For 6 crystals of three elements, the heat capacity at 300 K, transverse speed of sound and mean nearest-neighbour distance were calculated with PBEsol, using VASP, and are collected in the table.

| crystal | structure | isobaric heat capacity at 300 K (J/(K·mol of atoms)) | transverse speed of sound (km/s) | mean nearest-neighbour distance (Å) |
|---|---|---|---|---|
| NbInO4 | P2/c | 19 | 3.2 | 1.954 |
| MgZn3O4 | Pm-3m | 21 | 3.7 | 2.130 |
| Ga2HgTe4 | I-4 | 24 | 1.7 | 2.661 |
| K2HF | P4/mmm | 22 | 2.7 | 2.705 |
| NaLiSe | P4/nmm | 24 | 2.6 | 2.723 |
| LiIn2Ir | Heusler | 24 | 2.0 | 2.791 |

In general, the heat capacity at 300 K is higher where the mean nearest-neighbour distance is larger. An exception is seen for K2HF and Ga2HgTe4: K2HF has the larger mean nearest-neighbour distance of the two (2.705 Å against 2.661 Å), yet its heat capacity at 300 K is lower (22 J/(K·mol of atoms) against 24 J/(K·mol of atoms)).